Table of gap between filled and empty levels and change in volume per atom for point defects in crystals that contain oxygen

The table below lists the gap between filled and empty levels and change in volume per atom of 14 point defects in crystals that contain oxygen, as I calculated them with PBEsol in the unnamed code.

```
crystal      crystal structure                      defect  gap between filled and empty levels (eV)  change in volume (%)
ZnO                zinc blende  Te-doped, cell of 32 atoms                                     0.250                   5.6
ZnGaNO                  Pca2_1  Se-doped, cell of 32 atoms                                     0.000                   5.5
MgCdSiSnO6                  R3  Au-doped, cell of 40 atoms                                     0.000                   3.2
BaSrCa2Sb2O               I4mm   S-doped, cell of 35 atoms                                     0.557                   2.9
Y2O3                      C2/m  Si-doped, cell of 45 atoms                                     0.362                   2.9
MgO                  rock salt                     3.7% Nb                                     0.353                   1.3
Zn2CuAs2O8                 P-1  Sn-doped, cell of 26 atoms                                     0.000                   1.2
ScZnInO4                   R3m  Sn-doped, cell of 28 atoms                                     0.000                   1.0
CaSnO3                     R-3  Pb-doped, cell of 40 atoms                                     2.602                   1.0
Ta3NbN4O4                   Cm                     12.5% C                                     0.220                   0.9
Lu4S5O                      C2                       5% As                                     0.478                   0.6
Nb2O5                     Pbam   W-doped, cell of 28 atoms                                     0.000                   0.2
ZrSiO4                I4_1/amd  Ta-doped, cell of 48 atoms                                     0.416                  -0.4
LaFeBi2O6                   R3  Cd-doped, cell of 30 atoms                                     0.000                  -4.2
```

The gap between filled and empty levels and the change in volume per atom do not appear to be related in any clear way here. The change in volume per atom of Te-doped ZnO, 5.6 %, is the largest in the table, and that of Cd-doped LaFeBi2O6, -4.2 %, is the smallest. A mean change in volume per atom of 3.3 % is found for the 4 crystals that contain zinc, against 0.8 % for the remaining ones.